Calculated formation energy and lattice parameter a for crystals of space group P3m1 that contain carbon

None of the numbers in this table were measured. They are the formation energy and lattice parameter a of 19 crystals of space group P3m1 that contain carbon, computed with PBE in VASP. The mean atomic mass was not computed in the calculations but derived from the formula.

| crystal | mean atomic mass (u) | formation energy (eV/atom) | a (Å) |
|---|---|---|---|
| K2Pb2CS | 89 | 0.2375 | 4.0051 |
| Si3Ge4C | 48 | 0.3372 | 3.7792 |
| Si5Ge2SnC4 | 38 | 0.3403 | 3.4194 |
| VGaSnC | 63 | 0.4506 | 3.2977 |
| ZrTaC | 95 | −0.5731 | 3.2065 |
| SiGe2C3 | 35 | 0.1734 | 3.2030 |
| HfSi4C5 | 35 | −0.1462 | 3.1828 |
| TiSi3C4 | 23 | −0.1822 | 3.1401 |
| Si2SnC5 | 29 | 0.8209 | 3.1091 |
| NbSi3Ge2C2 | 43 | 0.1242 | 3.1069 |
| Ti3Ta5C4 | 91 | −0.5483 | 3.0771 |
| ZrSi4Ge2C3 | 38 | 0.0482 | 3.0769 |
| NbCrC | 52 | −0.2640 | 3.0158 |
| Ti8V2C3N3 | 35 | −0.9691 | 2.9903 |
| Nb4Mo2C3N3 | 53 | −0.6442 | 2.9900 |
| HfTa3C2O2 | 97 | −1.0202 | 2.9882 |
| NbV5C3N3 | 35 | −0.7549 | 2.9752 |
| HfSi2CN2 | 46 | −0.4049 | 2.9736 |
| NbSi5C3N3 | 26 | 0.0038 | 2.8959 |

The lattice parameter a and the formation energy are broadly linked, in that crystals with a larger lattice parameter a mostly show a higher formation energy. One exception is ZrTaC. Its lattice parameter a of 3.2065 Å is larger than the 3.0769 Å of ZrSi4Ge2C3, but its formation energy, at −0.5731 eV/atom, is lower than that of ZrSi4Ge2C3, at 0.0482 eV/atom.

The crystals Si2SnC5 and ZrSi4Ge2C3 have nearly the same lattice parameter a, 3.1091 Å and 3.0769 Å, yet their formation energy differs clearly: 0.8209 eV/atom against 0.0482 eV/atom. The 5 crystals that contain nitrogen have a mean lattice parameter a of 2.9650 Å, while the rest average 3.2577 Å.